The following table gives calculated values of the minimum direct gap and ionisation energy for 11 films that contain oxygen. All calculations were carried out with LDA in GPAW. Relaxation of the crystal structures had been carried out earlier, with PBEsol.

```
crystal        crystal structure                     film  minimum direct gap (eV)  ionisation energy (eV)
ScAl5O9(0001)                  –  13 Å, Sc at the surface                     2.03                     3.2
HfO2(100)               P4_2/nmc                    8.9 Å                     3.27                     5.4
Al2O3(0001)                 R-3c                    4.3 Å                     3.53                     6.0
MgZnO2(11-20)               P3m1                    9.8 Å                     2.07                     6.1
SiGeN2O(010)                  Cc                    5.6 Å                     2.24                     6.5
GeSnO4(010)                 Cmmm                    9.8 Å                     0.93                     7.5
GaHO2(010)                  Pnma                    6.0 Å                     2.89                     7.7
SnO2(110)                 rutile                    6.7 Å                     1.08                     7.9
GaNO4(100)                   I-4                    9.1 Å                     3.23                     8.0
SiGeO4(001)                 P2_1                   21.1 Å                     2.86                     8.1
GeO2(0001)                P3_121                    7.6 Å                     2.77                     8.5
```

The minimum direct gap ranged from 0.93 eV for GeSnO4(010) to 3.53 eV for Al2O3(0001). No clear relation between the ionisation energy and the minimum direct gap appeared in this table. A similar ionisation energy did not mean a similar minimum direct gap. The crystals SnO2(110) and GaNO4(100) had an ionisation energy of 7.9 eV and 8.0 eV, but a minimum direct gap of 1.08 eV and 3.23 eV.